The 6 crystals that contain sulfur below are listed with their Young's modulus and formation energy, computed by PBE in CP2K.

| crystal | Young's modulus (GPa) | formation energy (eV/atom) |
|---|---|---|
| Ca6Ge2SO (Fm-3m) | 78.0 | -1.2269 |
| Ta2CS (R-3m) | 250.9 | -0.7496 |
| LaNi2PbS6 (Fm-3m) | 37.5 | -0.5698 |
| Cd2HgSeS2 (Imm2) | 43.0 | -0.5178 |
| Ge2Se3S (C2) | 28.4 | -0.2616 |
| AuPS4 (I-4) | 32.1 | -0.0341 |

A higher formation energy mostly goes with a lower Young's modulus in these crystals. An exception is Ta2CS: its formation energy is higher than that of Ca6Ge2SO (-0.7496 eV/atom against -1.2269 eV/atom), yet its Young's modulus is higher (250.9 GPa against 78.0 GPa). The Young's modulus is highest for Ta2CS and lowest for Ge2Se3S, at 250.9 GPa and 28.4 GPa respectively.